**A table of point defects in crystals that contain cobalt and their density of states near the Fermi level and defect formation energy**

The table lists 18 point defects in crystals that contain cobalt. For each one it gives the density of states near the Fermi level and defect formation energy. All values were calculated with PBE in VASP 6.6.1.

| crystal | crystal structure | defect | DOS within 0.4 eV of the Fermi level (states/eV per atom) | defect formation energy (eV) |
|---|---|---|---|---|
| Ti4Co7Ge6 | Im-3m | Co-on-Ti antisite, cell of 34 atoms | 0.74 | 2.15 |
| Co2Ni2SiGe | Pm | Co-on-Ge antisite (next to 6 Co and 4 Ni), cell of 24 atoms | 0.86 | 1.33 |
| Al3Co | P4/mmm | Co vacancy, cell of 31 atoms | 0.49 | 1.42 |
| MnGaCo2 | Heusler | Ga-on-Co antisite, cell of 32 atoms | 0.61 | 0.81 |
| MnCoNi6 | P4/mmm | Ni-on-Mn antisite, cell of 32 atoms | 1.27 | 0.50 |
| CoPt3Si4 | Pm | Si vacancy (next to 1 Co and 5 Pt), cell of 31 atoms | 0.30 | 1.77 |
| CoNiSi4 | Imma | Co-on-Ni antisite (site 1 of 2), cell of 24 atoms | 0.24 | -0.27 |
| NbCo2 | cubic Laves | Co vacancy, cell of 23 atoms | 1.61 | 1.82 |
| Al5Co | P2/m | Al vacancy (next to 8 Al and 4 Co), +2% biaxial strain in the (001) plane, cell of 23 atoms | 0.47 | 0.46 |
| CoAs | Pnma | As vacancy, cell of 31 atoms | 0.58 | 1.69 |
| Ti3Co3Si2Ge | P-62m | Ge-on-Si antisite, cell of 27 atoms | 0.75 | 0.55 |
| FeCoSi4 | R-3m | Fe-on-Co antisite, cell of 24 atoms | 0.63 | 0.66 |
| Fe3CoB2 | Fmm2 | Co-on-Fe antisite (next to 4 B, 4 Co and 7 Fe), cell of 36 atoms | 0.80 | 0.07 |
| Fe2Co3 | I4/mmm | Fe-on-Co antisite (14-fold site), cell of 25 atoms | 0.78 | -0.11 |
| CoNi4Si10 | Immm | Si vacancy (next to 4 Ni), cell of 29 atoms | 0.25 | 0.96 |
| Co2NiSi6 | I4/mmm | Si vacancy (next to 4 Co), cell of 44 atoms | 0.28 | 2.27 |
| Ti3Co20B6 | Fm-3m | B-on-Co antisite (14-fold site), cell of 29 atoms | 1.04 | 1.03 |
| Fe4Co | I4/m | O interstitial, cell of 26 atoms | 0.77 | 0.05 |

At the top for defect formation energy stands the Si vacancy in Co2NiSi6, with 2.27 eV. At the bottom stands the Co-on-Ni antisite in CoNiSi4, with -0.27 eV. Does the defect formation energy follow the density of states near the Fermi level here? Not in any clear way.

The Co-on-Ti antisite in Ti4Co7Ge6 and the Ge-on-Si antisite in Ti3Co3Si2Ge nearly match in density of states near the Fermi level (0.74 states/eV per atom and 0.75 states/eV per atom). Their defect formation energy values, 2.15 eV and 0.55 eV, are far apart. The 4 crystals that contain iron have a mean defect formation energy of 0.17 eV. The others average 1.18 eV.